# Ionisation energy, band gap and surface energy relative to the bulk and H2 of films with (100) faces

Below, 8 films with (100) faces are listed together with their ionisation energy, band gap and surface energy relative to the bulk and H2. All values were obtained from calculations with PBE in CP2K 2026.2.

\begin{tabular}{lrrrrr}
\hline
crystal & crystal structure & film & ionisation energy (eV) & band gap (eV) & surface energy against bulk and H2 (J/m²) \\
\hline
Si3Sn(100) & Fmm2 & 8.1 Å, H-capped & 4.77 & 1.29 & 0.17 \\
Si3GeSn2(100) & Imm2 & 4.1 Å, H-capped & 4.75 & 1.43 & 0.21 \\
Si4Ge(100) & C2/m & 11.3 Å, H-capped & 4.73 & 1.19 & 0.20 \\
SiGeSn(100) & C2/m & 12.4 Å, H-capped & 4.46 & 0.41 & 0.35 \\
Si2Ge3Sn(100) & I-4m2 & 4.1 Å, H-capped & 4.45 & 1.40 & 0.24 \\
SiGe2(100) & C2/m & 12.0 Å, H-capped & 4.42 & 0.93 & 0.25 \\
SiGe(100) & Pmma & 7.9 Å, H-capped & 4.33 & 1.36 & 0.21 \\
Ge5Sn(100) & C2/m & 12.5 Å, H-capped & 4.29 & 0.15 & 0.40 \\
\hline
\end{tabular}

A general tendency is observed for the surface energy relative to the bulk and H2 to fall as the ionisation energy rises. The tendency is not followed by SiGeSn(100) and SiGe(100). Although the ionisation energy of SiGeSn(100) is higher (4.46 eV against 4.33 eV), its surface energy relative to the bulk and H2 is higher than that of SiGe(100) (0.35 J/m² against 0.21 J/m²). The surface energy relative to the bulk and H2 ranges from 0.17 J/m² for Si3Sn(100) to 0.40 J/m² for Ge5Sn(100).